**Results for crystals that contain zinc: density and volume per atom**

Below are density and volume per atom for 10 crystals that contain zinc, as obtained from calculations with SevenNet-0 in SevenNet. The column for mean atomic mass is computed from the formula alone.

```
crystal               density (g/cm³)  mean atomic mass (u)  volume per atom (Å³)
ZnSnSb2 (I-42d)                 5.439                 106.9                  32.6
Zn2TeS (R3m)                    4.867                  72.6                  24.8
MgZnCl4 (Cmmm)                  2.865                  38.6                  22.4
Mg5ZnS6 (C2/m)                  2.978                  31.6                  17.6
ScZnGaC2 (P-4m2)                4.977                  40.8                  13.6
Zn5GeO6 (P3m1)                  5.279                  41.3                  13.0
ZnGa2Cd2GeO8 (Cm)               6.133                  45.0                  12.2
ZnCu7 (P2/m)                    8.774                  63.8                  12.1
Zn4AlInO7 (P6_3/mmc)            5.471                  39.6                  12.0
MgZnSn2O6 (Pmc2_1)              6.134                  42.3                  11.5
```

A higher density mostly goes with a smaller volume per atom in this table. The tendency does not hold for ZnSnSb2 compared with Mg5ZnS6. With density values of 5.439 g/cm³ and 2.978 g/cm³, their volumes per atom are 32.6 Å³ and 17.6 Å³, so the volume per atom of ZnSnSb2 is larger. Density is mean atomic mass over volume per atom. For ZnSnSb2 the mean atomic mass is 106.9 u, for Mg5ZnS6 it is 31.6 u. That gap is large enough that ZnSnSb2 is denser despite its larger volume per atom. The density of ZnSnSb2 (5.439 g/cm³) is close to that of Zn4AlInO7 (5.471 g/cm³), while their volumes per atom are 32.6 Å³ and 12.0 Å³.